This table holds mean nearest-neighbour distance, Fermi velocity and density of 11 crystals of three elements. None of it is measured. I calculated everything with PBEsol in VASP 6.6.1.

\begin{tabular}{lrrr}
\hline
crystal & mean nearest-neighbour distance (Å) & mean Fermi velocity (×10⁵ m/s) & density (g/cm³) \\
\hline
LiYAg2 (P4/mmm) & 2.97 & 5.51 & 6.385 \\
Li2AgSn (F-43m) & 2.81 & 10.22 & 5.867 \\
AgPt2Ru (P3m1) & 2.69 & 3.24 & 16.593 \\
PtReSb (half-Heusler) & 2.67 & 2.73 & 14.315 \\
Co2AgW (P4/mmm) & 2.56 & 2.04 & 13.292 \\
LiAl2Cu (P-3m1) & 2.47 & 9.27 & 2.779 \\
ZnOsAs2 (R3m) & 2.37 & 3.50 & 7.916 \\
AlGaC (half-Heusler) & 2.36 & 10.11 & 4.442 \\
HfWB (P3m1) & 2.23 & 3.36 & 14.336 \\
NiSiC (half-Heusler) & 2.17 & 4.88 & 5.236 \\
ZrTaC2 (P-4m2) & 2.10 & 5.66 & 8.274 \\
\hline
\end{tabular}

A higher density tends to go with a lower Fermi velocity, though not in every case. Compare Li2AgSn and LiAl2Cu. The density of Li2AgSn is higher (5.867 g/cm³ against 2.779 g/cm³), but its Fermi velocity, 10.22 ×10⁵ m/s, is higher than that of LiAl2Cu, 9.27 ×10⁵ m/s. Mean density: 5.010 g/cm³ for the 3 crystals that contain lithium, 10.550 g/cm³ for the rest. The density ranges from 2.779 g/cm³ for LiAl2Cu to 16.593 g/cm³ for AgPt2Ru.